Table of density and volume per atom for crystals of two elements

For 9 crystals of two elements, we worked out the density and volume per atom. The method was AM05, and the program was VASP. The table shows the values. The mean atomic mass is fixed by the formula. The calculations do not change it.

| crystal | structure | density (g/cm³) | volume per atom (Å³) | mean atomic mass (u) |
|---|---|---|---|---|
| MgTe | wurtzite | 3.73 | 33.8 | 76.0 |
| SrMg2 | P6_3/mmc | 2.37 | 31.9 | 45.4 |
| CdSe | wurtzite | 5.55 | 28.6 | 95.7 |
| Mg3Sb2 | P-3m1 | 4.06 | 25.9 | 63.3 |
| InPd | CsCl type | 10.75 | 17.1 | 110.6 |
| TiO | P4/mmm | 3.32 | 16.0 | 31.9 |
| IrW | Pmma | 21.30 | 14.7 | 188.0 |
| SnO2 | rutile | 6.83 | 12.2 | 50.2 |
| TaN | rock salt | 15.50 | 10.4 | 97.5 |

Crystals with a higher density mostly have a smaller volume per atom. This is a trend, not a strict rule. CdSe does not fit the trend when compared with TiO. It has the higher density of the two (5.55 g/cm³ and 3.32 g/cm³). However, its volume per atom is larger (28.6 Å³ and 16.0 Å³). CdSe has the larger volume per atom, but it is still denser than TiO. The reason is that its atoms are heavier on average. The mean atomic mass is 95.7 u for CdSe and 31.9 u for TiO.